Calculated distance to the site's neighbours and change in volume per atom for 18 point defects in crystals that contain silicon. Method: PBEsol. Code: VASP.

| crystal | crystal structure | defect | mean distance to neighbours (Å) | change in volume (%) |
|---|---|---|---|---|
| Sr2Si | Pnma | 12.5% P | 3.358 | -1.0 |
| NiPd2PtSi4 | P4mm | 25% Sb, −2.4% biaxial strain in the (001) plane | 2.813 | 8.2 |
| SiGe6Sn5 | P3m1 | 16.7% Sb | 2.792 | 4.9 |
| CaSi | Cmcm | 6.25% Sb | 2.708 | 1.4 |
| Si4Sn | C2/m | 25% Bi | 2.689 | 0.6 |
| TiSi2 | Cmcm | 25% W | 2.653 | -0.5 |
| HfTi3Si4 | Pm | 12.5% As | 2.614 | 0.8 |
| Co4Si3Ge | R3 | Ni-doped, cell of 32 atoms | 2.546 | 0.2 |
| Si7Sn | R3m | 14.3% Al | 2.513 | 2.9 |
| NiSi | Pnma | 25% Ge | 2.468 | 2.8 |
| CdCu2SiSe4 | I-4 | 25% Mn | 2.445 | 2.4 |
| Si | diamond | 6.25% P | 2.356 | -1.4 |
| Si3Ge2Sn2C3 | P3m1 | 16.7% Al | 2.352 | 0.1 |
| Si7SnC8 | Cm | P-doped, cell of 32 atoms | 2.192 | 3.6 |
| SiGe2Sn3N8 | C2/m | Sb-doped, cell of 28 atoms | 2.105 | 0.8 |
| MgSiN2 | Pna2_1 | Sb-doped, cell of 32 atoms | 2.073 | 4.1 |
| Si2SnC3 | P3m1 | B-doped, cell of 24 atoms | 2.069 | 1.0 |
| Si3GeC2 | Imm2 | 25% N | 1.978 | -0.3 |

Largest value of distance to the site's neighbours is for Sr2Si with 12.5% P (3.358 Å). Smallest is for Si3GeC2 with 25% N (1.978 Å). No clear link between distance to the site's neighbours and change in volume per atom in this table. Split the table. The 4 crystals that contain carbon have a mean distance to the site's neighbours of 2.148 Å. The remaining ones have 2.581 Å.